Crystals that contain potassium with their calculated minimum optical phonon frequency, band gap and maximum zone-centre phonon frequency without LO shift

The minimum optical phonon frequency, band gap and maximum zone-centre phonon frequency without LO shift of 10 crystals that contain potassium are collected here. Each value is the result of a calculation with vdW-DF-cx in SIESTA 5.4.2.

| crystal | structure | min. optical phonon at Γ (cm⁻¹) | band gap (eV) | max. phonon at Γ, no LO shift (cm⁻¹) |
|---|---|---|---|---|
| KLuIrO4 | I4mm | -69.2 | 0.0 | 715.56 |
| KAlNCl | R3m | -119.4 | 0.0 | 933.22 |
| K3Sb | P6_3/mmc | 44.2 | 0.5 | 139.17 |
| KLaSn2O6 | P4/mmm | 55.9 | 0.9 | 725.83 |
| KNaAl2Te4 | I422 | 53.3 | 1.5 | 340.71 |
| KPbCl3 | cubic perovskite | -64.5 | 1.9 | 186.55 |
| K2Te | antifluorite | 112.6 | 2.2 | 115.32 |
| K2Se | antifluorite | 119.2 | 2.3 | 122.71 |
| K2S | antifluorite | 126.7 | 2.5 | 167.83 |
| KMgCl3 | cubic perovskite | 66.0 | 4.3 | 308.79 |

- There is a broad trend in the table. A higher minimum optical phonon frequency tends to go with a larger band gap, though not in every case.
- KLaSn2O6 and KPbCl3 go against this. Although KLaSn2O6 has the higher minimum optical phonon frequency of the two (55.9 cm⁻¹ and -64.5 cm⁻¹), its band gap of 0.9 eV is smaller than the 1.9 eV of KPbCl3.
- Likewise, K2Se has a higher minimum optical phonon frequency than KMgCl3 (119.2 cm⁻¹ against 66.0 cm⁻¹), while its band gap is smaller (2.3 eV against 4.3 eV).

Some frequencies in the table may be negative. These are imaginary frequencies, and they show that the structure would not stay in this form.